The table below lists the surface energy, mean nearest-neighbour distance and work function of 11 films with (001) faces that contain molybdenum, all calculated with PBEsol in VASP.

```json
[
  {"crystal": "CrMoSi2(001)", "crystal structure": "P2_1", "film": "9.4 Å", "surface energy (J/m²)": 2.498, "mean nearest-neighbour distance (Å)": 2.390, "work function (eV)": 4.08},
  {"crystal": "Ta2Nb2Mo2C3(001)", "crystal structure": "C2/m", "film": "7.0 Å", "surface energy (J/m²)": 2.555, "mean nearest-neighbour distance (Å)": 2.127, "work function (eV)": 4.65},
  {"crystal": "Co2MoB4(001)", "crystal structure": "Immm", "film": "12.4 Å", "surface energy (J/m²)": 2.646, "mean nearest-neighbour distance (Å)": 1.923, "work function (eV)": 5.13},
  {"crystal": "FeMoSi2(001)", "crystal structure": "P2_1", "film": "9.4 Å", "surface energy (J/m²)": 2.681, "mean nearest-neighbour distance (Å)": 2.354, "work function (eV)": 3.93},
  {"crystal": "Fe2MoB4(001)", "crystal structure": "Immm", "film": "12.5 Å", "surface energy (J/m²)": 2.740, "mean nearest-neighbour distance (Å)": 1.935, "work function (eV)": 4.69},
  {"crystal": "TiMo2(001)", "crystal structure": "Fmmm", "film": "19.7 Å", "surface energy (J/m²)": 2.874, "mean nearest-neighbour distance (Å)": 2.642, "work function (eV)": 4.87},
  {"crystal": "NiRuMo(001)", "crystal structure": "C2/m", "film": "18.0 Å", "surface energy (J/m²)": 3.253, "mean nearest-neighbour distance (Å)": 2.533, "work function (eV)": 4.90},
  {"crystal": "WMo(001)", "crystal structure": "Pmmm", "film": "15.6 Å", "surface energy (J/m²)": 3.327, "mean nearest-neighbour distance (Å)": 2.678, "work function (eV)": 4.74},
  {"crystal": "Mo(001)", "crystal structure": "bcc", "film": "6.3 Å", "surface energy (J/m²)": 3.545, "mean nearest-neighbour distance (Å)": 2.587, "work function (eV)": 3.95},
  {"crystal": "Mo2C(001)", "crystal structure": "Pbcn", "film": "7.8 Å", "surface energy (J/m²)": 3.571, "mean nearest-neighbour distance (Å)": 2.059, "work function (eV)": 3.75},
  {"crystal": "W2Mo(001)", "crystal structure": "I4/mmm", "film": "4.7 Å", "surface energy (J/m²)": 4.493, "mean nearest-neighbour distance (Å)": 2.644, "work function (eV)": 4.27}
]
```

The work function does not follow the surface energy in any evident way here. Of all the entries, Mo2C(001) shows the smallest work function and Co2MoB4(001) the largest, with values of 3.75 eV and 5.13 eV respectively.